### Results for crystals of space group Imm2 that contain selenium: volume per atom, lattice parameter c and density

This table contains calculated values of volume per atom, lattice parameter c and density for 8 crystals of space group Imm2 that contain selenium. The calculations used GFN1-xTB and were carried out in tblite 0.8.0. The mean atomic mass is not a calculated result. It follows directly from the chemical formula.

```
crystal    volume per atom (Å³)  c (Å)  density (g/cm³)  mean atomic mass (u)
WSeS                       17.9  5.592            9.136                 98.29
NbWMo2Se8                  18.9  5.755            8.048                 91.70
Mo3SnSe8                   20.3  6.117            7.062                 86.53
TaMo3Se8                   19.5  5.829            7.812                 91.71
WMo3Se8                    19.7  5.818            7.738                 91.95
VW3Se2S6                   16.9  5.513            7.801                 79.40
ZrW3Se2S6                  18.4  5.752            7.457                 82.75
TiW3Se2S6                  17.3  5.578            7.579                 79.14
```

The largest value of volume per atom is found for Mo3SnSe8, the smallest for VW3Se2S6. The two values are 20.3 Å³ and 16.9 Å³. Crystals with a larger lattice parameter c mostly have a larger volume per atom as well. The tendency does not hold for TaMo3Se8 compared with WMo3Se8. Although the lattice parameter c of TaMo3Se8 is larger (5.829 Å against 5.818 Å), its volume per atom, 19.5 Å³, is smaller than the 19.7 Å³ of WMo3Se8. For the subset of 4 crystals that contain sulfur, the average volume per atom is 17.6 Å³. The complementary subset averages 19.6 Å³.